## Density and Drude plasma energy in crystals that contain ruthenium, computed values

Below are density and Drude plasma energy for 6 crystals that contain ruthenium. All numbers come from AM05 calculations run in VASP.

\begin{tabular}{lrrr}
\hline
crystal & structure & density (g/cm³) & Drude plasma energy (eV) \\
\hline
AlRu & CsCl type & 8.08 & 7.860 \\
NiRu & P4/mmm & 11.24 & 7.557 \\
ScRu & CsCl type & 7.63 & 7.543 \\
Al2NiRu & P4/mmm & 7.09 & 5.051 \\
TiRu & CsCl type & 8.79 & 5.005 \\
ZrRu & CsCl type & 9.49 & 4.974 \\
\hline
\end{tabular}

Plotted against each other, density and Drude plasma energy show no clear pattern for these crystals. Between ZrRu (4.974 eV) and AlRu (7.860 eV) lies the whole spread of Drude plasma energy in this table.